## Sheets that contain oxygen: effective electron mass and ionisation energy

All values below are calculated results, not measurements: effective electron mass and ionisation energy of 9 sheets that contain oxygen, obtained with rVV10 using the unnamed code.

| crystal | form | electron mass (mₑ) | ionisation energy (eV) |
|---|---|---|---|
| PbO | 4 layers | 0.62 | 4.361 |
| PdPtTe4O10 | 2 layers | 1.01 | 4.546 |
| Tl2O | 2 layers | 0.15 | 4.882 |
| CaCl2O4 | 2 layers | 0.69 | 4.919 |
| Sn2O3 | 2 layers | 0.52 | 5.292 |
| CrClO | single layer | 1.08 | 5.904 |
| PbSeO3 | 3 layers | 0.46 | 5.993 |
| CoMoTeO6 | 2 layers | 4.96 | 6.378 |
| MoO3 | 3 layers | 0.67 | 8.554 |

I see no consistent connection between ionisation energy and effective electron mass in these data. The largest effective electron mass in the table belongs to CoMoTeO6 (4.96 mₑ), the smallest to Tl2O (0.15 mₑ).